For 16 point defects in crystals that contain germanium, the density of states near the Fermi level and defect formation energy given here were calculated with PBE, using VASP.

```
crystal     crystal structure                                                                       defect  DOS within 0.4 eV of the Fermi level (states/eV per atom)  defect formation energy (eV)
Ge7Pb                    P3m1                                             F interstitial, cell of 33 atoms                                                      0.158                         -2.35
Si5Ge2C3                 P3m1                                    C vacancy (site 2 of 3), cell of 29 atoms                                                      0.208                         -1.62
PdIrGe                 P4/nmm                                          Pd-on-Ir antisite, cell of 24 atoms                                                      0.587                         -0.82
GeSn2C                    R3m                                                 Ge vacancy, cell of 27 atoms                                                      0.210                         -0.47
Ge2Sn                   P-3m1                         Ge vacancy (next to 3 Ge and 1 Sn), cell of 23 atoms                                                      0.315                          0.43
SnGeSiC                   R3m  Ge-on-Si antisite, −2% biaxial strain in the (0001) plane, cell of 28 atoms                                                      0.076                          0.50
WMo3Si4Ge4               P4mm                   W-on-Mo antisite (next to 5 Ge and 5 Si), cell of 24 atoms                                                      0.203                          0.56
Si4GeSnC4                P3m1                            Ge-on-Si antisite (site 2 of 4), cell of 30 atoms                                                      0.135                          0.93
ScAuGe                 P6_3mc                                                 Au vacancy, cell of 35 atoms                                                      0.238                          1.14
BeGeAsP                    Pm                          P vacancy (next to 3 Be and 1 Ge), cell of 31 atoms                                                      0.117                          1.86
Ni4Si3Ge                   Pm                         Si vacancy (next to 6 Ni and 2 Si), cell of 31 atoms                                                      0.329                          1.91
SiGe4Sn3                 P3m1                                   Sn vacancy (site 1 of 3), cell of 31 atoms                                                      0.246                          2.29
Si6GeSnC6                 R3m                             C-on-Si antisite (site 2 of 6), cell of 42 atoms                                                      0.113                          2.34
Si5GeC2                  Pmm2                                   Si vacancy (site 5 of 5), cell of 31 atoms                                                      0.177                          2.79
TiPdGe                  P-62m                         Ge vacancy (next to 3 Pd and 6 Ti), cell of 26 atoms                                                      0.710                          2.91
Si6GeC5                    Cm                             Si-on-C antisite (site 5 of 5), cell of 24 atoms                                                      0.090                          2.97
```

In this table, the density of states near the Fermi level and the defect formation energy show no clear relation to each other. The Ge vacancy in TiPdGe shows the highest density of states near the Fermi level in the table (0.710 states/eV per atom), while the lowest belongs to the Ge-on-Si antisite in SnGeSiC (0.076 states/eV per atom).